## Crystals of space group P4/mmm compared by volume per atom and density

Here are 16 crystals of space group P4/mmm. Their volume per atom and density were calculated with SevenNet-l3i5 in SevenNet 0.13.0. Only the mean atomic mass is not a calculated value. It follows from the formula.

```
crystal	mean atomic mass (u)	volume per atom (Å³)	density (g/cm³)
Sm2TiAlO6	47	11.28	6.9
Ba3Hf2TaO9	73	14.60	8.3
Sn6TeSe2S3	91	27.14	5.6
RbScRu2O6	43	12.03	5.9
NaEuZn2	76	25.26	5.0
Lu2MgTiO6	52	11.31	7.6
Hf2CuPt	154	17.77	14.4
Ba3Ti2SnO9	51	13.64	6.3
CaFe2PbO6	45	11.74	6.4
Cr6PdRuN2	55	11.42	8.0
LaYTi2O6	42	12.09	5.8
ZnPbSeS	96	23.65	6.7
Rb2Sn2O5	54	16.91	5.3
Sr3Fe2CoO6	44	14.26	5.1
Mg2ZnCdSe4	68	21.44	5.2
Ba2RuSnO6	59	14.14	6.9
```

A larger volume per atom usually goes with a higher mean atomic mass. Compare Sr3Fe2CoO6 and Cr6PdRuN2: the volume per atom of Sr3Fe2CoO6 is larger (14.26 Å³ against 11.42 Å³), while its mean atomic mass is lower (44 u against 55 u).

The volume per atom ranges from 11.28 Å³ for Sm2TiAlO6 to 27.14 Å³ for Sn6TeSe2S3. For the 3 entries that contain selenium, the volume per atom averages 24.08 Å³. The remaining ones average 14.34 Å³.